**Lattice parameter a and density of states near the Fermi level calculated for crystals of the NiAs type**

VASP 6.6.1 calculations at the r2SCAN level were carried out for 9 crystals of the NiAs type, and the resulting lattice parameter a and density of states near the Fermi level are tabulated below.

```
crystal   a (Å)  DOS within 0.2 eV of the Fermi level (states/eV per atom)
FeGe     3.0569                                                       0.34
TiBi     4.2102                                                       0.90
PtGe     3.8359                                                       0.41
TiAs     3.6739                                                       0.75
PtSb     4.1753                                                       0.45
InBi     4.3803                                                       0.53
SnBi     4.3665                                                       0.45
HgTe     4.2549                                                       0.41
TiSb     4.0530                                                       0.84
```

No systematic connection is found between the density of states near the Fermi level and the lattice parameter a of the crystals listed. Averaged over the 3 crystals that contain titanium, the density of states near the Fermi level is 0.83 states/eV per atom. For the other crystals the average is 0.43 states/eV per atom. Of all entries, the density of states near the Fermi level is highest for TiBi (0.90 states/eV per atom) and lowest for FeGe (0.34 states/eV per atom).